### Calculated minimum direct gaps of crystals with the rock-salt structure

Calculations with HSE06 in VASP gave the minimum direct gaps of 7 crystals with the rock-salt structure. The table shows the results. The geometries come from an earlier relaxation with PBE. The column for mean atomic mass does not come from the calculations. It is taken from the formula.

| crystal | minimum direct gap (eV) | mean atomic mass (u) |
|---|---|---|
| SrO | 4.9 | 52 |
| BaO | 3.4 | 77 |
| BaTe | 2.8 | 132 |
| CaO | 5.8 | 28 |
| SrS | 4.0 | 60 |
| MgSe | 3.4 | 52 |
| TlI | 2.9 | 166 |

Of all crystals here, CaO has the largest minimum direct gap, with 5.8 eV. At the other end is BaTe, with 2.8 eV. The minimum direct gap and the mean atomic mass tend to move in opposite directions. A larger minimum direct gap usually goes with a lower mean atomic mass. SrS and MgSe go against this trend. SrS has the larger minimum direct gap of the two, 4.0 eV against 3.4 eV. Yet its mean atomic mass is higher: 60 u against 52 u. We can split the table in two. The 3 crystals that contain oxygen average 4.7 eV in minimum direct gap. The others average 3.3 eV. In the series CaO 5.8 eV, SrO 4.9 eV, BaO 3.4 eV, one element moves down its group. The minimum direct gap decreases with each step.